Films with (11-20) faces: calculated ionisation energy, mean nearest-neighbour distance, band gap and electron affinity

Listed here are 14 films with (11-20) faces together with their ionisation energy, mean nearest-neighbour distance, band gap and electron affinity, as calculated in the unnamed code at the r2SCAN level.

\begin{tabular}{lrrrrrr}
\hline
crystal & crystal structure & film & ionisation energy (eV) & mean nearest-neighbour distance (Å) & band gap (eV) & electron affinity (eV) \\
\hline
NaSnP(11-20) & P6\_3mc & 3.9 Å & 3.942 & 2.586 & 0.966 & 2.98 \\
CuScO2(11-20) & P6\_3/mmc & 4.8 Å & 4.151 & 1.872 & 2.264 & 1.89 \\
ScGaCu2O4(11-20) & P-3m1 & 7.7 Å & 4.322 & 1.870 & 1.224 & 3.10 \\
ScInCu2O4(11-20) & P-3m1 & 6.5 Å & 4.516 & 1.875 & 0.836 & 3.68 \\
GaInAsN(11-20) & – & 7 Å, As at the surface & 4.767 & 2.160 & 0.239 & 4.53 \\
GaSb(11-20) & wurtzite & 12.8 Å & 4.808 & 2.635 & 0.935 & 3.87 \\
GaInSb2(11-20) & R3m & 6.8 Å & 4.819 & 2.698 & 0.310 & 4.51 \\
In5Sb2P3(11-20) & R3m & 6.5 Å & 5.162 & 2.625 & 0.746 & 4.42 \\
Ga4BSb2As3(11-20) & R3m & 4.0 Å & 5.302 & 2.339 & 1.537 & 3.76 \\
Al2In2P3N(11-20) & P3m1 & 9.6 Å & 5.453 & 2.264 & 1.119 & 4.33 \\
MgHgTe2(11-20) & R3m & 4.6 Å & 5.691 & 2.737 & 2.290 & 3.40 \\
BP(11-20) & wurtzite & 4.7 Å & 5.935 & 1.898 & 0.382 & 5.55 \\
MgZnSe2(11-20) & R3m & 12.4 Å & 6.191 & 2.453 & 2.682 & 3.51 \\
ScInO3(11-20) & R3c & 5.5 Å & 6.729 & 2.031 & 2.506 & 4.22 \\
\hline
\end{tabular}

Of the crystals listed, BP(11-20) has the largest electron affinity (5.55 eV) and CuScO2(11-20) the smallest (1.89 eV). The electron affinity and the band gap tend to move in opposite directions across the table. ScInO3(11-20) and NaSnP(11-20) run against this trend. The band gap of ScInO3(11-20) is larger (2.506 eV versus 0.966 eV), while its electron affinity is larger (4.22 eV versus 2.98 eV). Likewise, Al2In2P3N(11-20) has a larger band gap than ScInCu2O4(11-20) (1.119 eV and 0.836 eV respectively), although its electron affinity, 4.33 eV, is larger than the 3.68 eV found for ScInCu2O4(11-20). The 3 crystals that contain copper have a mean electron affinity of 2.89 eV. For the remainder the mean is 4.10 eV.